The table below lists the shear modulus and bulk modulus of 8 crystals that contain caesium, all calculated with r2SCAN in VASP.

| crystal | structure | shear modulus (GPa) | bulk modulus (GPa) |
|---|---|---|---|
| Cs2SnI6 | Fm-3m | 5.44 | 10 |
| CsMgBi | P4/nmm | 10.86 | 17 |
| CsAlS2 | C2/c | 8.68 | 17 |
| CsGeI3 | cubic perovskite | 12.85 | 20 |
| CsGeI2Br | P4/mmm | 13.35 | 22 |
| CsF | rock salt | 10.89 | 26 |
| CsMgF3 | cubic perovskite | 43.72 | 74 |
| CsNbO3 | cubic perovskite | 122.57 | 182 |

CsNbO3 has the highest shear modulus in the table, 122.57 GPa, and Cs2SnI6 the lowest shear modulus, 5.44 GPa. Where the bulk modulus is higher, the shear modulus is usually higher as well. The comparison of CsF with CsGeI3 goes against the trend. With 26 GPa to 20 GPa, CsF has the higher bulk modulus, but with 10.89 GPa to 12.85 GPa, its shear modulus is the lower of the two.